Results for crystals that contain oxygen: band gap and effective electron mass

For 9 crystals that contain oxygen, the band gap and effective electron mass were calculated with optB88-vdW using SIESTA. The results are collected in the following table. The geometries were taken from an earlier relaxation carried out with PBE. The mean atomic mass is obtained from the composition and does not depend on the calculations.

```json
[
  {"crystal": "ZrSi2O6 (C222)", "band gap (eV)": 4.958, "electron mass (mₑ)": 0.634, "mean atomic mass (u)": 27.04},
  {"crystal": "Sc2AlGaO6 (Cm)", "band gap (eV)": 2.749, "electron mass (mₑ)": 0.555, "mean atomic mass (u)": 28.26},
  {"crystal": "Sc2GaInO6 (R32)", "band gap (eV)": 3.038, "electron mass (mₑ)": 0.388, "mean atomic mass (u)": 37.04},
  {"crystal": "Ga2O3 (C2/m)", "band gap (eV)": 1.860, "electron mass (mₑ)": 0.211, "mean atomic mass (u)": 37.49},
  {"crystal": "SiGeSn2O8 (P2/m)", "band gap (eV)": 0.930, "electron mass (mₑ)": 0.206, "mean atomic mass (u)": 38.84},
  {"crystal": "MgCdW2O8 (P2)", "band gap (eV)": 2.977, "electron mass (mₑ)": 2.307, "mean atomic mass (u)": 52.70},
  {"crystal": "MgHgW2O8 (P2)", "band gap (eV)": 2.527, "electron mass (mₑ)": 1.702, "mean atomic mass (u)": 60.05},
  {"crystal": "KPb2IO6 (Fm-3m)", "band gap (eV)": 2.168, "electron mass (mₑ)": 0.396, "mean atomic mass (u)": 67.64},
  {"crystal": "SnPbO3 (cubic perovskite)", "band gap (eV)": 0.619, "electron mass (mₑ)": 0.201, "mean atomic mass (u)": 74.78}
]
```

No crystal in the table exceeds the effective electron mass of MgCdW2O8, which is 2.307 mₑ, and none falls below that of SnPbO3, which is 0.201 mₑ. In general, the band gap is larger where the effective electron mass is larger, with some exceptions. One departure from the trend concerns MgHgW2O8 and Sc2GaInO6. With an effective electron mass of 1.702 mₑ, MgHgW2O8 lies above Sc2GaInO6 at 0.388 mₑ, but its band gap, 2.527 eV, is smaller than that of Sc2GaInO6, 3.038 eV.